We calculate the minimum direct gaps of 9 crystals of space group P4mm. We use rSCAN and run the calculations in GPAW. The table below shows the results. PBE provides the relaxed structures. The calculations here start from them. The column of mean atomic mass needs no calculation. The formula determines it.

| crystal | mean atomic mass (u) | minimum direct gap (eV) |
|---|---|---|
| Na2Ca2SbAs | 53.8 | 1.53 |
| Tl2BrCl | 131.0 | 2.38 |
| TiSnPb2O6 | 67.7 | 2.46 |
| BaTiO3 | 46.6 | 2.73 |
| ZrHfPb2O6 | 78.0 | 2.85 |
| ZrTiPb2O6 | 64.9 | 3.30 |
| Rb2BrCl | 71.6 | 4.82 |
| K2BrCl | 48.4 | 4.90 |
| Cs2BrCl | 95.3 | 5.10 |

Na2Ca2SbAs shows the smallest minimum direct gap, 1.53 eV. Cs2BrCl shows the largest, 5.10 eV. We find no clear link between the mean atomic mass and the minimum direct gap in these crystals. Group the crystals. Those that contain chlorine (4 of them) average 4.30 eV in minimum direct gap. The remaining ones average 2.57 eV.